Crystals of two elements, calculated minimum direct gaps

Values of minimum direct gaps for 6 crystals of two elements are given below. They were calculated with SIESTA 5.4.2 at the vdW-DF level. The geometries used here come from a prior PBEsol relaxation. Mean atomic mass comes from the chemical formula, not from the calculations.

| crystal | structure | mean atomic mass (u) | minimum direct gap (eV) |
|---|---|---|---|
| CdTe | zinc blende | 120 | 0.853 |
| SrTe | rock salt | 108 | 2.824 |
| In2Se3 | P6_1 | 93 | 1.178 |
| Ta2O5 | Pmmn | 63 | 2.904 |
| SiC | R3m | 20 | 3.112 |
| Li2S | antifluorite | 15 | 4.703 |

Of all crystals listed, Li2S has the largest minimum direct gap (4.703 eV) and CdTe the smallest (0.853 eV). The mean atomic mass and the minimum direct gap tend to move in opposite directions in this table. SrTe and In2Se3 go against this tendency. SrTe has the higher mean atomic mass of the two (108 u against 93 u). Yet its minimum direct gap is larger: 2.824 eV against 1.178 eV.